The table covers 18 films with (0001) faces. Each row gives surface energy, density of states near the Fermi level and mean nearest-neighbour distance as calculated with PBEsol, using Quantum ESPRESSO 7.5.

| crystal | crystal structure | film | surface energy (J/m²) | DOS within 0.2 eV of the Fermi level (states/eV per atom) | mean nearest-neighbour distance (Å) |
|---|---|---|---|---|---|
| Nb3Te4(0001) | P6_3/m | 9.0 Å | 1.0 | 0.9 | 2.723 |
| In(0001) | hcp | 15.8 Å | 0.4 | 0.5 | 3.270 |
| Ag(0001) | P6_3/mmc | 11.7 Å | 1.0 | 0.3 | 2.854 |
| Sb(0001) | R-3m | 14.7 Å | 0.3 | 0.1 | 2.919 |
| TaSi2(0001) | P6_222 | 13.1 Å | 2.6 | 0.6 | 2.572 |
| MgAl2(0001) | CdI2 type | 14.3 Å | 1.1 | 0.4 | 2.920 |
| W2Mo5(0001) | R-3m | 6.3 Å | 3.5 | 1.0 | 2.602 |
| V2O3(0001) | R-3c | 9.5 Å | 1.9 | 0.6 | 1.877 |
| Al3Cu2(0001) | P-3m1 | 10.0 Å | 1.4 | 0.5 | 2.477 |
| Nb2WMo2(0001) | R-3m | 13.8 Å | 3.6 | 0.8 | 2.659 |
| In3Ni2(0001) | P-3m1 | 15.8 Å | 1.2 | 0.4 | 2.621 |
| Ni3Sn(0001) | P6_3/mmc | 4.2 Å | 1.6 | 1.4 | 2.470 |
| ZrCu2P2(0001) | P-3m1 | 18.2 Å | 0.8 | 0.2 | 2.328 |
| Ti(0001) | hcp | 13.8 Å | 2.2 | 1.5 | 2.747 |
| Cd(0001) | hcp | 16.9 Å | 0.3 | 0.2 | 2.939 |
| Mn3Sn(0001) | P6_3/mmc | 6.4 Å | 1.9 | 1.4 | 2.532 |
| Zr3Hf(0001) | P6_3/mmc | 10.2 Å | 1.8 | 1.5 | 3.008 |
| BaPb3(0001) | R-3m | 14.2 Å | 0.4 | 0.5 | 3.365 |

- On the whole, the surface energy rises with the density of states near the Fermi level: where the density of states near the Fermi level is higher, the surface energy tends to be higher too.
- Compare Zr3Hf(0001) with Nb2WMo2(0001). The density of states near the Fermi level is 1.5 states/eV per atom for Zr3Hf(0001) and 0.8 states/eV per atom for Nb2WMo2(0001). The surface energy is 1.8 J/m² and 3.6 J/m². So Zr3Hf(0001) has the higher density of states near the Fermi level and yet the lower surface energy.
- One more counterexample involves TaSi2(0001) and Ni3Sn(0001). For TaSi2(0001) the density of states near the Fermi level is 0.6 states/eV per atom, and for Ni3Sn(0001) it is 1.4 states/eV per atom, so Ni3Sn(0001) has the higher density of states near the Fermi level, but the surface energy of Ni3Sn(0001) (1.6 J/m²) is lower than that of TaSi2(0001) (2.6 J/m²).